Calculated distance to the site's neighbours, density of states near the Fermi level and change in volume per atom for point defects in crystals that contain ruthenium

The values below were calculated, not measured. They cover distance to the site's neighbours, density of states near the Fermi level and change in volume per atom for 7 point defects in crystals that contain ruthenium and were obtained with r2SCAN+D3(BJ) in the unnamed code.

```
crystal,crystal structure,defect,mean distance to neighbours (Å),DOS within 0.4 eV of the Fermi level (states/eV per atom),change in volume (%)
Ru,hcp,"Li-doped, cell of 36 atoms",2.68,0.79,-0.3
Nb3Ru,P4/mmm,"Sc-doped, cell of 32 atoms",2.82,0.60,0.3
Ti3Ta3Cu2Ru4,P-3m1,8.33% Sc,2.89,0.49,0.5
Mg2Ga3Ru,R-3m,"Al-doped, cell of 24 atoms",2.80,0.37,0.0
TiRu,CsCl type,"Nb-doped, cell of 32 atoms",2.66,0.30,0.6
Al3Ru2,I4/mmm,"In-doped, cell of 45 atoms",2.81,0.28,1.2
Ru2B3,P6_3/mmc,"Ga-doped, cell of 40 atoms",2.32,0.22,2.7
```

- The highest density of states near the Fermi level was found for Li-doped Ru, at 0.79 states/eV per atom. The lowest density of states near the Fermi level was that of Ga-doped Ru2B3, at 0.22 states/eV per atom.
- In most pairs of crystals, the one with the higher density of states near the Fermi level had the smaller change in volume per atom.
- The comparison of Sc-doped Nb3Ru with Al-doped Mg2Ga3Ru ran the other way. With 0.60 states/eV per atom against 0.37 states/eV per atom, Sc-doped Nb3Ru had the higher density of states near the Fermi level, yet its change in volume per atom of 0.3 % was larger than the 0.0 % of Al-doped Mg2Ga3Ru.